Using VASP with LDA, we calculated the Fermi velocity and density of states near the Fermi level of 11 crystals of the CsCl type. Here are the numbers. The crystal structures used here had been relaxed beforehand with PBEsol.

```
crystal  mean Fermi velocity (×10⁵ m/s)  DOS within 0.2 eV of the Fermi level (states/eV per atom)
MnFe                               2.89                                                        1.3
MnW                                2.93                                                        1.5
AlCo                               3.26                                                        0.4
TiAu                               2.69                                                        1.7
HfW                                5.12                                                        1.5
FeRh                               2.87                                                        1.2
MgAu                              13.06                                                        0.3
ScAg                               4.27                                                        0.9
AlGa                              15.84                                                        0.4
TiRu                               7.31                                                        0.3
FeCo                               2.87                                                        1.0
```

As a rule of thumb for this table, the higher the Fermi velocity, the lower the density of states near the Fermi level, although the trend is not strict. The trend does not hold for HfW and FeCo. The Fermi velocity is 5.12 ×10⁵ m/s for HfW and 2.87 ×10⁵ m/s for FeCo, while the density of states near the Fermi level is 1.5 states/eV per atom for HfW, which is higher than the 1.0 states/eV per atom of FeCo. The same happens with MnW and FeRh. The Fermi velocity of MnW, at 2.93 ×10⁵ m/s, is higher than the 2.87 ×10⁵ m/s of FeRh, but the density of states near the Fermi level of MnW is higher, at 1.5 states/eV per atom against 1.2 states/eV per atom.